Calculated values of effective electron mass and effective hole mass for 11 sheets that contain sulfur are given below. All runs used PBE in FLEUR.

| crystal | electron mass (mₑ) | hole mass (mₑ) |
|---|---|---|
| Sc2TeSeS | 0.865 | 0.19 |
| Al2SeS | 0.535 | 2.71 |
| HfS2 | 0.433 | 0.26 |
| WMoS4 | 0.398 | 2.61 |
| Zr3Se5S | 0.393 | 0.19 |
| Sn3Se5S | 0.340 | 0.41 |
| In2SeS | 0.212 | 3.53 |
| Ga2SeS | 0.191 | 3.12 |
| InGeBiS4 | 0.185 | 0.77 |
| Bi2TeSeS | 0.102 | 0.62 |
| Bi2Te2S | 0.097 | 0.36 |

Comparing the effective hole mass with the effective electron mass gave no clear pattern for this set. The effective electron mass ranged from 0.097 mₑ for Bi2Te2S up to 0.865 mₑ for Sc2TeSeS. Averaged over the 3 crystals that contain bismuth, the effective electron mass was 0.128 mₑ, against 0.421 mₑ for the rest.